### A table of maximum atomic spin moment and maximum gap near the Fermi level for point defects in crystals that contain gallium

Calculations with RPBE, carried out in SIESTA, give the maximum atomic spin moment and maximum gap near the Fermi level of the 9 point defects in crystals that contain gallium listed below. Relaxed structures were taken from a prior step with PBE.

| crystal | crystal structure | defect | max. spin moment of an atom (μB) | max. gap near the Fermi level (eV) |
|---|---|---|---|---|
| BaLiGaF6 | P312 | H interstitial, cell of 28 atoms | 0.9 | 3.68 |
| GaAlN2 | P3m1 | Cd-doped, cell of 36 atoms | 0.2 | 2.33 |
| AlGaCu2O4 | P-3m1 | Ga vacancy, cell of 31 atoms | 0.3 | 1.36 |
| AlGa2InO6 | R3 | Pb-doped, cell of 40 atoms | 0.2 | 1.21 |
| GaTe | – | Ga-on-Te antisite, sheet, cell of 36 atoms | 0.2 | 0.93 |
| Ga3InN4 | Pm | Ga vacancy (site 3 of 3), cell of 31 atoms | 0.6 | 0.80 |
| GaP | R-3m | Ga-on-P antisite, cell of 28 atoms | 0.0 | 0.58 |
| AlGa5As6 | P3m1 | Ti-doped, cell of 36 atoms | 0.8 | 0.44 |
| Ga5InAsP5 | P3m1 | 5% Ti | 0.8 | 0.32 |

Within this set, the maximum atomic spin moment and the maximum gap near the Fermi level do not follow each other in any clear way.